### Calculation of mean nearest-neighbour distance, work function and net spin moment per atom for films that contain aluminium

For 16 films that contain aluminium, the mean nearest-neighbour distance, work function and net spin moment per atom were calculated with GPAW 26.7.0 at the PBEsol level. The results are given in the table.

```
crystal          crystal structure                     film  mean nearest-neighbour distance (Å)  work function (eV)  net moment per atom (μB)
Cr2AlB2(100)                  Cmmm                    4.4 Å                               1.9971               4.334                      0.45
MnAlFe2(110)               Heusler                    4.0 Å                               2.3060               4.729                      0.74
AlCo(001)                    P2_13                    9.1 Å                               2.3672               4.587                      0.23
AlFeCo2(110)               Heusler                    8.0 Å                               2.3883               4.888                      1.19
Al2CoCu3(11-20)                  –   8 Å, Co at the surface                               2.3920               4.728                      0.12
AlCoCu3(001)                     –  10 Å, Co at the surface                               2.4262               4.641                      0.23
Mn2AlW(110)                Heusler                    4.1 Å                               2.4440               4.887                      0.72
AlNi3(111)              Cu3Au type                    8.1 Å                               2.4530               4.928                      0.19
AlFe(110)                CsCl type                    6.0 Å                               2.4582               4.810                      0.79
HfMnAl2Ge2(100)                  –   8 Å, Hf at the surface                               2.4714               3.557                      0.37
Al2CoCu(110)                P4/mmm                    4.0 Å                               2.4726               4.746                      0.20
MnAlGe(100)                 P4/nmm                    9.6 Å                               2.4766               4.637                      0.75
MnCrAl2Ge2(100)                  –   8 Å, Cr at the surface                               2.4817               4.550                      0.74
Al2CoAg(110)                P4/mmm                    8.0 Å                               2.4941               4.791                      0.01
MnAl(110)                   P4/mmm                    7.7 Å                               2.5554               4.604                      1.20
MnAl2Pt3(110)                    –  13 Å, Mn at the surface                               2.5834               4.756                      0.70
```

From the values obtained, no clear connection between the mean nearest-neighbour distance and the net spin moment per atom is found.